# Crystals that contain titanium: effective electron masses

The effective electron masses given here for 12 crystals that contain titanium are results of PBEsol calculations carried out with Quantum ESPRESSO 7.5. Structures relaxed beforehand with PBE were used. Mean atomic masses are taken from the chemical formula and are not results of the calculations.

| crystal | structure | electron mass (mₑ) | mean atomic mass (u) |
|---|---|---|---|
| TiO2 | P4_2/nmc | 0.76 | 26.62 |
| Sr2TiSnO6 | I4/m | 0.60 | 43.78 |
| TiSiO4 | Cmmm | 0.81 | 23.32 |
| Ti2NiPtSi2 | P-4m2 | 1.03 | 67.61 |
| LaTi2AuO6 | P4/mmm | 0.40 | 52.76 |
| SrTiO3 | P4mm | 0.59 | 36.70 |
| TiSn3S8 | R-3m | 0.63 | 55.04 |
| HfTiO4 | P2_1/c | 1.03 | 48.39 |
| Ba2ZrTiO6 | P4mm | 0.70 | 50.97 |
| ZrHfTiO6 | P3m1 | 1.88 | 45.95 |
| TiNiSi | half-Heusler | 0.89 | 44.88 |
| BaSrTi2O6 | Amm2 | 0.63 | 41.67 |

ZrHfTiO6 has the largest effective electron mass of the table, 1.88 mₑ, and LaTi2AuO6 the smallest, 0.40 mₑ. For these crystals, the mean atomic mass shows no clear dependence on the effective electron mass.